This table brings together 6 films that contain sulfur and reports their ionisation energy, band gap and electron affinity, which we compute with LDA in CP2K 2026.2. The crystal structures rest on a relaxation with PBEsol, carried out before the present calculations.

```
crystal           crystal structure    film  ionisation energy (eV)  band gap (eV)  electron affinity (eV)
ZnS(11-20)                   P6_3mc   3.8 Å                   6.243            3.1                   3.162
Zn2TeS(11-20)                  P3m1   6.1 Å                   5.716            2.1                   3.636
Pb5TeSeS3(11-20)                R3m   4.3 Å                   5.054            1.5                   3.601
Cs2S3(100)                   Cmc2_1  11.4 Å                   4.301            1.3                   3.005
InTlS2(11-20)                  R-3m   7.7 Å                   5.657            0.8                   4.829
Ge5Te4S(010)                     Cm   6.1 Å                   4.933            0.5                   4.435
```

The ionisation energy and the band gap mostly rise together in this table. InTlS2(11-20) and Pb5TeSeS3(11-20) run against this trend: InTlS2(11-20) has the higher ionisation energy (5.657 eV against 5.054 eV), yet its band gap is smaller, 0.8 eV against 1.5 eV. Cs2S3(100) has the lowest ionisation energy of the set and ZnS(11-20) the highest, with 4.301 eV and 6.243 eV.